The table lists the elastic constant C44, elastic constant C11 and lattice parameter a of 11 crystals of space group Pm-3. All values were calculated with SevenNet-0 in SevenNet 0.13.0.

```
crystal,C44 (GPa),C11 (GPa),a (Å)
V6SiSn,54.87,231.26,4.837
V6GeSn,52.35,220.34,4.868
V6AlSn,48.62,198.95,4.890
V6SnSb,48.27,209.51,4.952
V6SnPb,35.17,216.91,4.991
AlPtMo6,55.73,465.84,5.001
Nb6GaPt,38.06,262.91,5.206
Nb6GaPb,40.57,253.12,5.286
Zr6ZnCo,14.00,112.92,5.443
Zr6ZnCu,12.57,128.41,5.492
Zr6ZnPd,13.99,124.71,5.499
```

The elastic constant C11 is highest for AlPtMo6, with 465.84 GPa. It is lowest for Zr6ZnCo, with 112.92 GPa. The elastic constant C11 and the elastic constant C44 tend to rise together. Some crystals do not follow this. Compare Nb6GaPt with V6GeSn. The elastic constant C11 of Nb6GaPt is higher, at 262.91 GPa versus 220.34 GPa. Its elastic constant C44, at 38.06 GPa versus 52.35 GPa, is lower all the same. V6SnPb too goes against the tendency when set beside V6AlSn. It has the higher elastic constant C11 of the two, 216.91 GPa compared with 198.95 GPa for V6AlSn. Its elastic constant C44, 35.17 GPa, is lower than the 48.62 GPa found for V6AlSn. The mean elastic constant C11 is 122.01 GPa for the 3 crystals that contain zirconium. It is 257.36 GPa for the remaining ones.